The following table brings together 15 films that contain nitrogen, with band gap and ionisation energy for each, as calculated with HSE06 in the program VASP. These calculations started from structures already relaxed with r2SCAN.

\begin{tabular}{lrrrr}
\hline
crystal & crystal structure & film & band gap (eV) & ionisation energy (eV) \\
\hline
YCN(010) & C2/m & 5.6 Å & 1.0 & 2.906 \\
NbN(110) & I4\_1md & 7.1 Å & 0.5 & 2.965 \\
YN(110) & rock salt & 8.6 Å & 0.7 & 3.032 \\
CaPdBN(100) & P4/nmm & 13.1 Å & 0.3 & 3.285 \\
Sc5GaN6(010) & C2/m & 4.7 Å & 0.4 & 3.409 \\
Li5NCl2(11-20) & R-3m & 3.6 Å & 2.1 & 3.761 \\
Sc3AlN4(11-20) & R-3m & 4.6 Å & 0.9 & 3.790 \\
ScN(110) & zinc blende & 5.1 Å & 2.0 & 3.998 \\
YScInN3(110) & I4mm & 4.7 Å & 1.5 & 4.122 \\
ScAlN2(010) & Pna2\_1 & 10.3 Å & 3.6 & 5.297 \\
CdSiSbN(11-20) & P3m1 & 5.9 Å & 1.5 & 5.358 \\
CuSi2N3(110) & Cmc2\_1 & 9.5 Å & 3.5 & 5.502 \\
In3P2N(11-20) & P3m1 & 3.9 Å & 2.5 & 6.013 \\
Al3InN4(010) & Cm & 8.0 Å & 2.7 & 6.089 \\
B3P2N(100) & Imm2 & 7.5 Å & 1.8 & 6.138 \\
\hline
\end{tabular}

CaPdBN(100) has the smallest band gap in the table (0.3 eV), and ScAlN2(010) the largest (3.6 eV). In most cases, the crystals with the higher ionisation energy are also the ones with the larger band gap. Not every crystal follows suit. Although B3P2N(100) exceeds ScAlN2(010) in ionisation energy, with 6.138 eV against 5.297 eV, its band gap of 1.8 eV is smaller than that of ScAlN2(010), which is 3.6 eV. ScAlN2(010) and CdSiSbN(11-20) are almost identical in ionisation energy, at 5.297 eV and 5.358 eV, yet their band gap differs clearly: 3.6 eV against 1.5 eV.